Computed degree of spin polarisation near the Fermi level, density of states near the Fermi level and maximum atomic spin moment for a set of crystals that contain sulfur

Listed below are the degree of spin polarisation near the Fermi level, density of states near the Fermi level and maximum atomic spin moment of 6 crystals that contain sulfur, as calculated using LDA and the SIESTA code. The crystal structures had previously been relaxed with PBEsol.

<table>
<tr><th>crystal</th><th>degree of spin polarisation (%)</th><th>DOS within 0.2 eV of the Fermi level (states/eV per atom)</th><th>max. spin moment of an atom (μB)</th></tr>
<tr><td>NbCrS4 (Cmmm)</td><td>17.12</td><td>0.55</td><td>2.13</td></tr>
<tr><td>MnCoS2 (R-3m)</td><td>44.82</td><td>0.79</td><td>3.64</td></tr>
<tr><td>Mn2ZnS3 (Immm)</td><td>23.25</td><td>0.56</td><td>3.78</td></tr>
<tr><td>ZnCoSO (P3m1)</td><td>86.37</td><td>0.83</td><td>2.41</td></tr>
<tr><td>Sr2CoCu2S2O2 (I4/mmm)</td><td>68.97</td><td>0.42</td><td>1.50</td></tr>
<tr><td>Ca2V2S3O3 (Fmm2)</td><td>50.63</td><td>0.49</td><td>0.74</td></tr>
</table>

- The largest maximum atomic spin moment in the table is that of Mn2ZnS3, at 3.78 μB, whereas Ca2V2S3O3, at 0.74 μB, has the smallest.
- The data suggest that the density of states near the Fermi level is generally higher in crystals whose maximum atomic spin moment is larger.
- Not all crystals follow this pattern. The maximum atomic spin moment is larger for Mn2ZnS3 (3.78 μB) than for ZnCoSO (2.41 μB), whereas the density of states near the Fermi level of Mn2ZnS3 (0.56 states/eV per atom) is lower than that of ZnCoSO (0.83 states/eV per atom).

Calculations of this kind do not establish whether all of these crystals can be made, and some of them exist only on paper.